## Results for crystals of three elements: density, density of states near the Fermi level and volume per atom

Here we summarize optB86b-vdW calculations in VASP of the density, density of states near the Fermi level and volume per atom for 8 crystals of three elements. Only the mean atomic mass is not a calculated result. It is obtained from the chemical formula.

```
crystal                  density (g/cm³)  mean atomic mass (u)  DOS within 0.2 eV of the Fermi level (states/eV per atom)  volume per atom (Å³)
Hf3C2N (I4/mmm)                    13.09                 95.58                                                        0.2                  12.1
KWO3 (cubic perovskite)             7.34                 54.19                                                        0.2                  12.3
FeNiPt (P3m1)                      13.30                103.21                                                        0.9                  12.9
MoSiGe (I4mm)                       7.60                 65.55                                                        0.1                  14.3
LaZrN2 (R-3m)                       7.40                 64.54                                                        0.3                  14.5
TiNbCu2 (Pmm2)                      7.58                 66.97                                                        0.7                  14.7
ZrTiSi4 (F222)                      4.51                 41.91                                                        0.4                  15.4
In2Ni3Pd (P-6m2)                    8.74                 85.36                                                        0.9                  16.2
```

On the whole, a higher mean atomic mass goes with a higher density, but not in every case. The trend does not hold for TiNbCu2 and MoSiGe. With 66.97 u against 65.55 u, TiNbCu2 has the higher mean atomic mass, and still its density, at 7.58 g/cm³, is lower than that of MoSiGe, at 7.60 g/cm³. Density is the mean atomic mass divided by the volume per atom. With the mass in u and the volume in Å³, multiplying by 1.6605 gives g/cm³.